The following table gathers 7 crystals that contain calcium, together with their elastic constant C33 and density as calculated at the SevenNet-l3i5 level in SevenNet 0.13.0. Unlike the other columns, the mean atomic mass was not calculated but simply follows from the formula of each crystal.

| crystal | structure | mean atomic mass (u) | C33 (GPa) | density (g/cm³) |
|---|---|---|---|---|
| CaSnBi2O6 | R-3 | 67.27 | 122 | 7.2 |
| SrCaSn2O6 | P4/mmm | 46.11 | 286 | 5.6 |
| CaHfSO2 | P4/mmm | 56.53 | 135 | 5.5 |
| CaCdGeP2 | P6_3mc | 57.41 | 81 | 4.0 |
| Ca3ZnO4 | P4/mmm | 31.20 | 208 | 3.9 |
| Ca2Ti2O5 | P4/mmm | 28.43 | 153 | 3.8 |
| Ca6GeSnO2 | P4/mmm | 46.38 | 100 | 3.5 |

There is a general tendency in the table for the mean atomic mass to decrease as the elastic constant C33 increases. Contrary to this tendency, SrCaSn2O6 has a higher elastic constant C33 than Ca2Ti2O5 (286 GPa against 153 GPa), while its mean atomic mass is higher (46.11 u against 28.43 u).